# Crystals of four elements: density of states near the Fermi level and maximum atomic spin moment

Calculations with LDA (VWN) in FLEUR MaX-R8.1 gave the density of states near the Fermi level and maximum atomic spin moment of the 9 crystals of four elements listed here. Before these calculations, the structures had been relaxed with PBE. The column for mean atomic mass was derived from the chemical formula, not calculated.

| crystal | mean atomic mass (u) | DOS within 0.2 eV of the Fermi level (states/eV per atom) | max. spin moment of an atom (μB) |
|---|---|---|---|
| GdNiRuSi2 (I-4m2) | 75 | 0.54 | 6.9 |
| CoNiSiGe (P4mm) | 55 | 0.62 | 0.2 |
| Nb2VCN2 (P-3m1) | 46 | 0.62 | 0.0 |
| FeRuSb2O6 (C2/m) | 50 | 0.77 | 3.1 |
| Co2Cu4PdPt (P4mm) | 84 | 0.78 | 1.8 |
| CaTiBePb2 (P4/nmm) | 102 | 0.82 | 0.8 |
| TiTaCoRu (P4mm) | 97 | 1.08 | 0.7 |
| MnFeNiPt (Pmmm) | 91 | 1.25 | 3.2 |
| LaPrAl2Si2 (Imm2) | 65 | 2.41 | 2.1 |

The mean atomic mass showed no clear dependence on maximum atomic spin moment across the table.